**Table of calculated minimum direct gaps for crystals that contain sulfur**

Listed below are the minimum direct gaps of 8 crystals that contain sulfur, as calculated with PBE0@PBE using GPAW 26.7.0. The structures used here were obtained from a previous relaxation with r2SCAN+D3(BJ). The mean atomic mass is not a calculated quantity. It follows directly from the chemical formula.

```
crystal      structure  mean atomic mass (u)  minimum direct gap (eV)
HfPtSe2S2           Pm                    99                      2.2
WSeS             P-3m1                    98                      2.0
W3MoTe2S6           Pm                    91                      2.5
WMoTeS3             Pm                    84                      2.6
Sb4Se3S3        Pmn2_1                    82                      2.3
ZrPtS4            P2/m                    69                      2.5
WMoS4             Pmmn                    68                      2.8
Mg3Bi2S2Cl8       C2/m                    56                      3.8
```

Of the crystals listed, Mg3Bi2S2Cl8 has the largest minimum direct gap (3.8 eV) and WSeS the smallest minimum direct gap (2.0 eV). In general, a higher mean atomic mass is accompanied by a smaller minimum direct gap.

Counter to this tendency, the minimum direct gap of W3MoTe2S6 (2.5 eV) is larger than that of Sb4Se3S3 (2.3 eV), even though the mean atomic mass of W3MoTe2S6 is higher (91 u vs 82 u). Among the crystals in the table, 3 contain selenium. Their mean minimum direct gap is 2.2 eV, while that of the others is 2.8 eV.